For 14 crystals that contain aluminium, the table gives elastic constant C44, formation energy and shear modulus. Everything in it was computed with MACE-MPA-0 in MACE.

| crystal | structure | C44 (GPa) | formation energy (eV/atom) | shear modulus (GPa) |
|---|---|---|---|---|
| La2ScAlO6 | Fm-3m | 79 | -3.4967 | 90.9 |
| La2AlGaO6 | R-3 | 87 | -3.1493 | 91.7 |
| AlGaCu2O4 | P-3m1 | 35 | -1.8271 | 64.2 |
| Y3AlO | Pm-3m | 55 | -1.4265 | 53.3 |
| AlN | Pa-3 | 101 | -1.0914 | 114.8 |
| AlGa4N5 | R3m | 86 | -0.7081 | 98.7 |
| Th2AlAu3 | P-6m2 | 34 | -0.6620 | 34.2 |
| AlInSe3 | R-3c | 14 | -0.5276 | 11.9 |
| GaAlP2 | P3m1 | 37 | -0.5259 | 43.7 |
| Gd2Al4Ga4Co | P4/mmm | 60 | -0.4449 | 58.6 |
| AlGa7As6N2 | R3m | 30 | -0.2338 | 26.0 |
| Al2Ga2Sb3As | R3m | 23 | -0.1981 | 25.9 |
| Al4GeSb2Te | I-42m | 31 | -0.1510 | 23.9 |
| ZnAlCo | half-Heusler | 21 | -0.0293 | 23.8 |

Of all the crystals listed, ZnAlCo has the highest formation energy and La2ScAlO6 the lowest formation energy: -0.0293 eV/atom and -3.4967 eV/atom, respectively. Broadly, the crystals with a higher formation energy are the ones with a lower shear modulus, though there are exceptions. AlN and La2ScAlO6 go against it. The formation energy of AlN is higher than that of La2ScAlO6 (-1.0914 eV/atom and -3.4967 eV/atom), but the shear modulus of AlN is higher: 114.8 GPa compared with 90.9 GPa.